## On the distance to the site's neighbours and gap between filled and empty levels of point defects in crystals that contain lithium

In the table that follows, 7 point defects in crystals that contain lithium are listed together with their distance to the site's neighbours and gap between filled and empty levels. These values were not measured but calculated, with r2SCAN+D3(BJ) in the unnamed code.

```
crystal	crystal structure	defect	mean distance to neighbours (Å)	gap between filled and empty levels (eV)
Li2O	antifluorite	As-doped, cell of 48 atoms	2.29	0.000
LiTaO3	R3c	25% Te	2.04	0.024
LiAsSe2	C2/m	P-doped, cell of 32 atoms	2.33	0.358
NaLiNb2O6	R3	N-doped, cell of 40 atoms	2.19	1.013
LiNbO3	R3c	12.5% Cu	2.37	1.625
Li7TaO6	R3	S-doped, cell of 56 atoms	2.28	4.189
LiF	rock salt	Cl-doped, cell of 54 atoms	2.20	9.114
```

The values of the gap between filled and empty levels spanned the range between As-doped Li2O, with 0.000 eV, and Cl-doped LiF, with 9.114 eV. Across these crystals, the gap between filled and empty levels did not follow the distance to the site's neighbours in any recognisable way. The crystals N-doped NaLiNb2O6 and Cl-doped LiF had nearly the same distance to the site's neighbours, 2.19 Å and 2.20 Å, but clearly different values of the gap between filled and empty levels: 1.013 eV and 9.114 eV.